Effective hole mass and band gap across crystals that contain lead

Here are effective hole mass and band gap for 8 crystals that contain lead. None of these are measured. They were calculated with LDA in PySCF 2.15.1. Before these calculations, the structures had been relaxed with rev-vdW-DF2.

| crystal | structure | hole mass (mₑ) | band gap (eV) |
|---|---|---|---|
| Sn2Pb2Se3S | Pm | 0.19 | 0.4 |
| PbSnS2 | Pmn2_1 | 0.33 | 0.9 |
| SnPbSeS | Pm | 0.38 | 0.5 |
| PbSnS2 | P2_1/m | 0.30 | 0.8 |
| CdPbBr4 | P2/m | 1.19 | 2.5 |
| SnPbBr4 | P2/m | 0.88 | 1.9 |
| CaPbCl4 | P4/nmm | 1.77 | 2.9 |
| CdPbCl4 | P2/m | 1.35 | 3.1 |

The largest band gap in the table belongs to CdPbCl4. The smallest belongs to Sn2Pb2Se3S. Sort the crystals by effective hole mass. The band gap then mostly rises along the list. So a larger effective hole mass tends to go with a larger band gap. Compare SnPbSeS with PbSnS2 (Pmn2_1). SnPbSeS has the larger effective hole mass: 0.38 mₑ against 0.33 mₑ. Its band gap is smaller, though: 0.5 eV against 0.9 eV. Group the crystals. 4 of them contain sulfur, with a mean band gap of 0.7 eV. The others give a mean of 2.6 eV.